Below are calculated values of the minimum direct gaps for 13 crystals of four elements. The method throughout was PBE, run in VASP 6.6.1. Mean atomic masses are worked out from the formulae alone and are not part of the computed results.

| crystal | mean atomic mass (u) | minimum direct gap (eV) |
|---|---|---|
| Sc2TiPbO6 (P4/mmm) | 44.1 | 0.308 |
| NaTa3Zn2O10 (P4/mmm) | 53.5 | 0.623 |
| Ba3ZnP2S (P4/mmm) | 81.6 | 0.792 |
| Cd2Pb3SeS4 (R3m) | 105.4 | 0.858 |
| KZrAgS3 (Cmcm) | 55.7 | 0.859 |
| AlGa6InP8 (Pm) | 50.5 | 1.304 |
| Ca2NbAlS6 (R3) | 39.2 | 1.357 |
| K2VAgS4 (Fddd) | 45.7 | 1.415 |
| Sc3Al2InN6 (P3m1) | 32.3 | 1.708 |
| TaAsP4O10 (Pc) | 33.7 | 1.978 |
| NaLiTa2O6 (Pmm2) | 48.8 | 2.329 |
| MgMoH2O5 (P-1) | 22.5 | 4.117 |
| ZrTiSi2O8 (P1) | 26.9 | 4.190 |

Minimum direct gap runs from 0.308 eV for Sc2TiPbO6 up to 4.190 eV for ZrTiSi2O8. There is a general tendency in the table for a higher mean atomic mass to go with a smaller minimum direct gap, although it does not hold for every pair. Compare KZrAgS3 and Sc2TiPbO6. Although KZrAgS3 has the higher mean atomic mass (55.7 u, with 44.1 u for Sc2TiPbO6), its minimum direct gap is larger, at 0.859 eV against 0.308 eV. The same happens with NaLiTa2O6 and Ca2NbAlS6. With 48.8 u for NaLiTa2O6 against 39.2 u for Ca2NbAlS6, NaLiTa2O6 has the higher mean atomic mass, and still its minimum direct gap (2.329 eV) is larger than that of Ca2NbAlS6 (1.357 eV).

Whether every crystal here can actually be made is not something these calculations tell us. Some are known only on paper.